# Values of band gap and volume per atom in crystals of space group Cmcm that contain oxygen

For 6 crystals of space group Cmcm that contain oxygen I have put together the band gap and volume per atom below. None of these numbers are measured. They come from PBE calculations run in VASP. The mean atomic mass is not a result of the calculations. It follows directly from the formula.

\begin{tabular}{lrrr}
\hline
crystal & band gap (eV) & volume per atom (Å³) & mean atomic mass (u) \\
\hline
La2SnO5 & 2.9 & 17.9 & 60 \\
Ga2GeO5 & 2.4 & 11.2 & 37 \\
SnBi2O5 & 1.9 & 17.4 & 77 \\
CaSn2O5 & 1.5 & 14.8 & 45 \\
Na2GeO2 & 0.2 & 15.8 & 30 \\
AlO2 & 0.0 & 8.8 & 20 \\
\hline
\end{tabular}

La2SnO5 has the largest band gap in the table, at 2.9 eV. The smallest band gap belongs to AlO2, at 0.0 eV. On the whole, the band gap goes up with the mean atomic mass: where the mean atomic mass is higher, the band gap is mostly larger too. An example that does not fit is SnBi2O5, whose mean atomic mass of 77 u is higher than the 60 u of La2SnO5, while its band gap, at 1.9 eV, is smaller than the 2.9 eV of La2SnO5.